For 11 crystals that contain arsenic, the following table gives the formation energy, density and mean nearest-neighbour distance as calculated with r2SCAN+D3(BJ)-ATM in the unnamed plane-wave code. Not every crystal here is known to exist outside of calculations, and this kind of calculation cannot settle whether it can be made.

```
crystal,structure,formation energy (eV/atom),density (g/cm³),mean nearest-neighbour distance (Å)
Ag2AsPN4,I-4,0.142,6.653,1.84
Sn2As2O7,Fd-3m,-1.185,6.206,2.08
Al6As5P,P31m,-0.623,3.531,2.42
AlGa2InAs4,Amm2,-0.446,5.046,2.47
Cd2GeSnAs4,I-4,-0.161,5.617,2.51
Hg2GeSnAs4,I-4,-0.017,6.961,2.52
Ga3Sb2As,P3m1,-0.244,5.513,2.55
In4As3P,Cmm2,-0.369,5.406,2.59
Sc5As4Se,I4/m,-1.733,4.962,2.69
In3Sb2As,P3m1,-0.232,5.633,2.74
Ca3Ag3AsP2,P3,-0.906,5.340,2.76
```

The density is highest for Hg2GeSnAs4, at 6.961 g/cm³, and lowest for Al6As5P, at 3.531 g/cm³. The density and the formation energy largely go together: a higher density usually comes with a higher formation energy. The tendency does not hold for Sn2As2O7 and In4As3P. With 6.206 g/cm³ against 5.406 g/cm³, Sn2As2O7 has the higher density, yet its formation energy is lower: -1.185 eV/atom against -0.369 eV/atom.